**Calculated maximum zone-centre phonon frequency without LO shift, band gap and minimum optical phonon frequency of crystals of space group C2**

Here are 8 crystals of space group C2 with their maximum zone-centre phonon frequency without LO shift, band gap and minimum optical phonon frequency, all calculated with PBE+D3(BJ) in the unnamed code.

| crystal | max. phonon at Γ, no LO shift (cm⁻¹) | band gap (eV) | min. optical phonon at Γ (cm⁻¹) |
|---|---|---|---|
| SeS2 | 435 | 1.37 | 80.79 |
| NbI2O | 416 | 0.75 | 54.14 |
| LuYCl6 | 262 | 4.62 | 49.02 |
| P4S3O3 | 777 | 2.04 | 42.18 |
| As4S3O3 | 671 | 2.08 | 33.58 |
| Sb4S3O3 | 572 | 1.49 | 22.54 |
| KCuH2O2 | 3550 | 2.32 | −82.30 |
| KLiH2O2 | 3700 | 3.40 | −168.88 |

- SeS2 has the highest minimum optical phonon frequency in the table, 80.79 cm⁻¹, and KLiH2O2 the lowest, −168.88 cm⁻¹.
- I see a tendency for the maximum zone-centre phonon frequency without LO shift to be lower in crystals whose minimum optical phonon frequency is higher.
- SeS2 and LuYCl6 go against this: SeS2 has the higher minimum optical phonon frequency (80.79 cm⁻¹ against 49.02 cm⁻¹), yet its maximum zone-centre phonon frequency without LO shift is higher, 435 cm⁻¹ against 262 cm⁻¹.
- One more counterexample involves Sb4S3O3 and P4S3O3. For Sb4S3O3 the minimum optical phonon frequency is 22.54 cm⁻¹, and for P4S3O3 it is 42.18 cm⁻¹, so P4S3O3 has the higher minimum optical phonon frequency, but the maximum zone-centre phonon frequency without LO shift of P4S3O3 (777 cm⁻¹) is higher than that of Sb4S3O3 (572 cm⁻¹).
- Averaged over the crystals that contain sulfur, 4 in all, the minimum optical phonon frequency is 44.77 cm⁻¹. For the rest it is −37.00 cm⁻¹.
- Take P4S3O3 42.18 cm⁻¹, As4S3O3 33.58 cm⁻¹, Sb4S3O3 22.54 cm⁻¹: one element moves down its group, and each step lowers the minimum optical phonon frequency.

The negative values in the table mark imaginary frequencies, and an imaginary frequency shows that the structure isn't stable in this form.